This table gives computed formation energy, density and volume per atom for 12 crystals of space group Cmcm that contain sulfur. The calculations used PET-OMAD-S as implemented in UPET 0.3.1. We list the mean atomic mass for reference. It derives from the formula, not from the calculations.

```
crystal,formation energy (eV/atom),mean atomic mass (u),density (g/cm³),volume per atom (Å³)
AgHgS,0.10,113.51,8.14,23.14
AgAuS,0.07,112.30,9.43,19.78
CuAgS,-0.10,67.83,6.39,17.62
Pb3SeS2,-0.54,127.45,7.95,26.64
RbCuS2,-0.56,53.28,2.87,30.87
NaAgS,-0.57,54.31,4.39,20.56
CsCuS2,-0.59,65.14,3.21,33.69
KAuS,-0.72,89.38,5.51,26.94
TaAgS3,-0.75,77.00,7.15,17.89
Mg3SeS2,-1.39,36.00,3.24,18.43
NaY2CuS4,-1.68,49.07,3.90,20.92
KY2CuS4,-1.73,51.09,3.86,21.96
```

A higher density usually goes with a higher mean atomic mass in this set. NaY2CuS4 and CsCuS2 run against this trend. NaY2CuS4 has the higher density (3.90 g/cm³ against 3.21 g/cm³). Yet its mean atomic mass is lower (49.07 u against 65.14 u). CsCuS2 is less dense than NaY2CuS4 despite its heavier atoms. The reason is the volume per atom, which is 33.69 Å³ for CsCuS2 and 20.92 Å³ for NaY2CuS4. Since density is the mean atomic mass divided by this volume, the extra room outweighs the extra mass.